The band gap, formation energy, density of states near the Fermi level and volume per atom of 8 crystals that contain fluorine were computed with vdW-DF-cx in SIESTA 5.4.2. The table collects the results.

| crystal | structure | band gap (eV) | formation energy (eV/atom) | DOS within 0.2 eV of the Fermi level (states/eV per atom) | volume per atom (Å³) |
|---|---|---|---|---|---|
| Cu2AsF | P-4m2 | 0.00 | −0.3575 | 0.242 | 14.97 |
| Ag3SF2 | Immm | 0.00 | −0.7922 | 0.331 | 15.76 |
| Na2AgPdF6 | Fm-3m | 0.00 | −1.9245 | 0.367 | 15.53 |
| K2AgPdF6 | Fm-3m | 0.00 | −2.1304 | 0.374 | 15.93 |
| Rb2AgPdF6 | Fm-3m | 0.00 | −2.1648 | 0.382 | 16.23 |
| Cs2AgPdF6 | Fm-3m | 0.00 | −2.2045 | 0.397 | 16.86 |
| TlCuF4 | R-3m | 0.00 | −1.6142 | 0.726 | 13.24 |
| WMoN2F2 | P-6m2 | 0.00 | −0.5555 | 1.224 | 11.89 |

The volume per atom ranges from 11.89 Å³ for WMoN2F2 to 16.86 Å³ for Cs2AgPdF6. In general, a higher formation energy goes with a smaller volume per atom, with some exceptions.

For Cu2AsF and TlCuF4 the order is not as expected. Cu2AsF has a higher formation energy (−0.3575 eV/atom against −1.6142 eV/atom) and a larger volume per atom (14.97 Å³ against 13.24 Å³). For the 5 crystals that contain silver, the mean volume per atom is 16.06 Å³, against 13.37 Å³ for the rest.